Survey of minimum direct gap, mean nearest-neighbour distance and formation energy across crystals that contain iodine

The table below lists the minimum direct gap, mean nearest-neighbour distance and formation energy of 16 crystals that contain iodine, calculated with PBE+D3(BJ) in CP2K 2026.2.

<table>
<tr><th>crystal</th><th>structure</th><th>minimum direct gap (eV)</th><th>mean nearest-neighbour distance (Å)</th><th>formation energy (eV/atom)</th></tr>
<tr><td>RbIF2</td><td>R-3m</td><td>2.55</td><td>2.3165</td><td>-1.94</td></tr>
<tr><td>Zn2PI</td><td>P3m1</td><td>0.79</td><td>2.4141</td><td>-0.38</td></tr>
<tr><td>Li3SI</td><td>R3</td><td>3.66</td><td>2.4865</td><td>-1.43</td></tr>
<tr><td>CaZnAsI</td><td>Pmm2</td><td>1.59</td><td>2.6576</td><td>-0.73</td></tr>
<tr><td>MgInSe2I</td><td>P2/m</td><td>0.77</td><td>2.7018</td><td>-0.66</td></tr>
<tr><td>ZnHgI4</td><td>P-4m2</td><td>1.50</td><td>2.7509</td><td>-0.74</td></tr>
<tr><td>CdI2</td><td>R3m</td><td>2.64</td><td>3.0167</td><td>-0.96</td></tr>
<tr><td>Ca4BiI5</td><td>I4/mmm</td><td>1.82</td><td>3.1251</td><td>-1.63</td></tr>
<tr><td>Cs2Pb2I3Cl3</td><td>P-4m2</td><td>1.74</td><td>3.1917</td><td>-1.44</td></tr>
<tr><td>SnPbI4</td><td>P2/m</td><td>1.96</td><td>3.2221</td><td>-0.94</td></tr>
<tr><td>RbPbIBr2</td><td>P4/mmm</td><td>1.21</td><td>3.2322</td><td>-1.36</td></tr>
<tr><td>RbSrIBr2</td><td>P4/mmm</td><td>3.88</td><td>3.2458</td><td>-2.05</td></tr>
<tr><td>RbNaSn2I6</td><td>P4/mmm</td><td>0.29</td><td>3.3742</td><td>-1.03</td></tr>
<tr><td>Cs5RbI6</td><td>P-3m1</td><td>3.90</td><td>3.8165</td><td>-1.85</td></tr>
<tr><td>Cs3I2Br</td><td>C2/m</td><td>3.88</td><td>3.8506</td><td>-1.92</td></tr>
<tr><td>CsRbI2</td><td>P4/mmm</td><td>3.53</td><td>3.8969</td><td>-1.79</td></tr>
</table>

Cs5RbI6 shows the largest minimum direct gap in the set, 3.90 eV, while the smallest minimum direct gap, 0.29 eV, is found for RbNaSn2I6. The data suggest an inverse tendency: where the minimum direct gap is larger, the formation energy is usually lower. One departure from the trend concerns CaZnAsI and RbNaSn2I6. With 1.59 eV against 0.29 eV, CaZnAsI has the larger minimum direct gap, but its formation energy (-0.73 eV/atom) is higher than that of RbNaSn2I6 (-1.03 eV/atom). The comparison of CdI2 with Cs2Pb2I3Cl3 gives a further exception. With 2.64 eV, the minimum direct gap of CdI2 is larger than the 1.74 eV of Cs2Pb2I3Cl3, whereas the formation energy of CdI2, at -0.96 eV/atom, is higher than that of Cs2Pb2I3Cl3, at -1.44 eV/atom. Crystals that contain caesium, 4 in number, show a mean minimum direct gap of 3.26 eV, while the others show 1.89 eV.